Debye temperature and lattice parameter a for a set of crystals of space group P3_221

The table lists 6 crystals of space group P3_221 with their Debye temperature and lattice parameter a, all calculated with PBE in the unnamed code.

```
crystal,elastic Debye temperature (K),a (Å)
HgTe,98,4.7405
SnO2,154,5.4816
CdTe,165,4.6181
TiO2,322,5.7493
GeO2,343,5.0927
SiO2,558,5.0183
```

The lattice parameter a ranges from 4.6181 Å for CdTe up to 5.7493 Å for TiO2. There is no clear connection here between the lattice parameter a and the Debye temperature. Down the group, the lattice parameter a grows step by step: SiO2 5.0183 Å, GeO2 5.0927 Å, SnO2 5.4816 Å.